## Calculated Poisson's ratio, c-axis phonon-limited resistivity at 300 K and elastic constant C44 for crystals of space group I-4m2

Using the unnamed code with PBEsol, the Poisson's ratio, c-axis phonon-limited resistivity at 300 K and elastic constant C44 were calculated for 11 crystals of space group I-4m2. The table shows the results.

```json
[
  {"crystal": "InNiAu2", "Poisson's ratio": 0.42, "c-axis phonon-limited resistivity at 300 K (μΩ cm)": 8.2, "C44 (GPa)": 37.27},
  {"crystal": "AlCuAu2", "Poisson's ratio": 0.41, "c-axis phonon-limited resistivity at 300 K (μΩ cm)": 14.8, "C44 (GPa)": 44.91},
  {"crystal": "AlCuRu2", "Poisson's ratio": 0.36, "c-axis phonon-limited resistivity at 300 K (μΩ cm)": 73.8, "C44 (GPa)": 114.76},
  {"crystal": "AlCu2Pt", "Poisson's ratio": 0.36, "c-axis phonon-limited resistivity at 300 K (μΩ cm)": 4.8, "C44 (GPa)": 79.21},
  {"crystal": "SrCuPdGe2", "Poisson's ratio": 0.32, "c-axis phonon-limited resistivity at 300 K (μΩ cm)": 18.0, "C44 (GPa)": 35.53},
  {"crystal": "TiWC", "Poisson's ratio": 0.30, "c-axis phonon-limited resistivity at 300 K (μΩ cm)": 48.6, "C44 (GPa)": 99.95},
  {"crystal": "TiNbAl2", "Poisson's ratio": 0.29, "c-axis phonon-limited resistivity at 300 K (μΩ cm)": 21.7, "C44 (GPa)": 68.08},
  {"crystal": "SrCuAgGe2", "Poisson's ratio": 0.28, "c-axis phonon-limited resistivity at 300 K (μΩ cm)": 7.9, "C44 (GPa)": 42.85},
  {"crystal": "Nb4CN2", "Poisson's ratio": 0.27, "c-axis phonon-limited resistivity at 300 K (μΩ cm)": 41.1, "C44 (GPa)": 109.70},
  {"crystal": "Hf2NbAlN4", "Poisson's ratio": 0.25, "c-axis phonon-limited resistivity at 300 K (μΩ cm)": 79.4, "C44 (GPa)": 132.30},
  {"crystal": "BaMgAl3", "Poisson's ratio": 0.20, "c-axis phonon-limited resistivity at 300 K (μΩ cm)": 36.5, "C44 (GPa)": 46.32}
]
```

- A higher c-axis phonon-limited resistivity at 300 K mostly goes with a higher elastic constant C44 in this table.
- Against this tendency, SrCuPdGe2 has a higher c-axis phonon-limited resistivity at 300 K than AlCu2Pt (18.0 μΩ cm against 4.8 μΩ cm) and still a lower elastic constant C44 (35.53 GPa against 79.21 GPa).
- Hf2NbAlN4 has the highest c-axis phonon-limited resistivity at 300 K in the table, 79.4 μΩ cm, and AlCu2Pt the lowest, 4.8 μΩ cm.